## Data set of crystals of space group Pmm2: density and volume per atom

The density and volume per atom listed here for 18 crystals of space group Pmm2 are calculated values. We obtained them with r2SCAN in GPAW. Keep in mind that the mean atomic mass is fixed by the formula alone and is not a calculated result.

| crystal | density (g/cm³) | volume per atom (Å³) | mean atomic mass (u) |
|---|---|---|---|
| KAlTeS | 2.92 | 32.134 | 56.44 |
| GaIn3Sb3As | 5.59 | 31.710 | 106.80 |
| Ga2In2Sb3As | 5.58 | 30.123 | 101.16 |
| GaIn5As6 | 5.53 | 27.373 | 91.11 |
| ZnCdHg2SeS3 | 6.28 | 24.921 | 94.27 |
| AlGa3SbAs3 | 4.98 | 24.271 | 72.83 |
| ZnSnAsP | 5.07 | 23.764 | 72.50 |
| Ag3Sb | 9.37 | 19.725 | 111.34 |
| ZrHf2TiSi4 | 7.37 | 17.130 | 76.05 |
| Cu3Ag3Sn2 | 9.38 | 16.631 | 93.96 |
| HfTi2MoSi4 | 6.44 | 15.541 | 60.31 |
| Ti2WMoSi4 | 6.91 | 14.658 | 60.98 |
| RhIr | 17.41 | 14.073 | 147.56 |
| Al4NiRhRu2 | 7.53 | 12.994 | 58.96 |
| Ta2O5 | 8.45 | 12.410 | 63.13 |
| TaNb3Co12 | 10.32 | 11.729 | 72.93 |
| Zr2TaNbN4 | 9.45 | 11.252 | 64.04 |
| TaNbCN | 11.19 | 11.128 | 74.97 |

- As a rule, the density is lower where the volume per atom is larger. This is a tendency, not a strict law.
- Compare GaIn3Sb3As with AlGa3SbAs3. Although GaIn3Sb3As has the larger volume per atom (31.710 Å³, against 24.271 Å³), its density of 5.59 g/cm³ is higher than the 4.98 g/cm³ of AlGa3SbAs3.
- With a mean atomic mass of 106.80 u against 72.83 u, GaIn3Sb3As is denser than AlGa3SbAs3 even though each of its atoms occupies more volume.
- Likewise, the volume per atom of Ag3Sb (19.725 Å³) is larger than the volume per atom of Ti2WMoSi4 (14.658 Å³), whereas the density of Ag3Sb (9.37 g/cm³) is higher than that of Ti2WMoSi4 (6.91 g/cm³).
- Why is Ag3Sb denser than Ti2WMoSi4 when its volume per atom is larger? Its atoms have a mean mass of 111.34 u, against 60.98 u for Ti2WMoSi4, and that accounts for the difference.
- The largest volume per atom here is that of KAlTeS, 32.134 Å³, and the smallest is that of TaNbCN, 11.128 Å³.